Calculated minimum direct gap and mean nearest-neighbour distance are tabulated for 12 crystals that contain bismuth. Calculations were done with LDA in the unnamed plane-wave code. The mean atomic mass column is fixed by composition and is not a result of the calculations.

| crystal | structure | minimum direct gap (eV) | mean nearest-neighbour distance (Å) | mean atomic mass (u) |
|---|---|---|---|---|
| CaBiAsO6 | P312 | 2.0 | 1.9268 | 47 |
| BaBiAsO6 | P312 | 1.9 | 1.9634 | 57 |
| WBi2O6 | Aea2 | 1.7 | 1.9871 | 78 |
| LaAl2BiO6 | P4/mmm | 3.3 | 2.0163 | 50 |
| Ba2TaBiO6 | I4/m | 2.6 | 2.1564 | 76 |
| BiPS4 | I-4 | 1.2 | 2.1776 | 61 |
| LiBiSO | P4/nmm | 1.5 | 2.3393 | 66 |
| InBiSO2 | I4mm | 1.0 | 2.3556 | 78 |
| SrBiClO2 | Cmcm | 3.5 | 2.4285 | 73 |
| PbBiClO2 | Cmcm | 2.0 | 2.4477 | 97 |
| Bi2S3 | R-3 | 0.9 | 2.7742 | 103 |
| Sc3BiTe5Se | Cm | 0.4 | 2.7775 | 106 |

The largest mean nearest-neighbour distance is found for Sc3BiTe5Se (2.7775 Å), the smallest for CaBiAsO6 (1.9268 Å). A tendency is seen: as the mean atomic mass rises, the mean nearest-neighbour distance mostly rises with it. Against this trend, the mean nearest-neighbour distance of WBi2O6 (1.9871 Å) is smaller than that of LiBiSO (2.3393 Å), even though the mean atomic mass of WBi2O6 (78 u) is higher than that of LiBiSO (66 u).